## Calculated density of states near the Fermi level, lattice parameter a and bulk modulus of crystals with the fluorite structure

Using VASP with PBE, the density of states near the Fermi level, lattice parameter a and bulk modulus were calculated for 9 crystals with the fluorite structure, and the results are collected below.

| crystal | DOS within 0.2 eV of the Fermi level (states/eV per atom) | a (Å) | bulk modulus (GPa) |
|---|---|---|---|
| MoH2 | 0.42 | 4.411 | 209.62 |
| SnO2 | 0.02 | 5.148 | 186.40 |
| NiPt2 | 1.25 | 5.763 | 181.21 |
| NbH2 | 0.34 | 4.556 | 179.64 |
| CrH2 | 0.56 | 4.107 | 170.87 |
| PtSn2 | 0.36 | 6.553 | 90.76 |
| ErH2 | 2.35 | 5.230 | 63.33 |
| SnH2 | 0.22 | 5.385 | 38.43 |
| LiGa2 | 0.39 | 5.988 | 35.12 |

No clear relation between density of states near the Fermi level and lattice parameter a is evident in this table. The density of states near the Fermi level ranges from 0.02 states/eV per atom for SnO2 to 2.35 states/eV per atom for ErH2.